Summary of defect formation energy and gap between filled and empty levels across point defects in crystals that contain sulfur

For 8 point defects in crystals that contain sulfur, the table lists defect formation energy and gap between filled and empty levels. These are calculated values, obtained with LDA in GPAW 26.7.0.

```
crystal	crystal structure	defect	defect formation energy (eV)	gap between filled and empty levels (eV)
TiSnS4	I-4	Ti-on-Sn antisite, cell of 30 atoms	-2.3	1.1
ZnIn2S4	–	In-on-Zn antisite, sheet, cell of 28 atoms	-0.4	0.0
Zn5CdTe3S3	P3m1	Te-on-S antisite (site 3 of 3), cell of 36 atoms	0.7	0.0
CdHgSeS	R3m	H interstitial, cell of 29 atoms	1.0	0.0
SbAsTe2S	–	Sb vacancy, sheet, cell of 34 atoms	1.6	0.0
MoS2	–	S-on-Mo antisite, sheet, cell of 36 atoms	2.6	0.6
Mg2Zn3CdS6	P3m1	Zn vacancy (site 3 of 3), cell of 35 atoms	4.3	0.0
WS2	–	W vacancy, sheet, cell of 35 atoms	7.3	0.2
```

The W vacancy in WS2 has the highest defect formation energy in the table, at 7.3 eV, and the Ti-on-Sn antisite in TiSnS4 the lowest, at -2.3 eV. There is no obvious link between the defect formation energy and the gap between filled and empty levels here. All defects here are neutral, with energies given for exchange of atoms with the pure elements.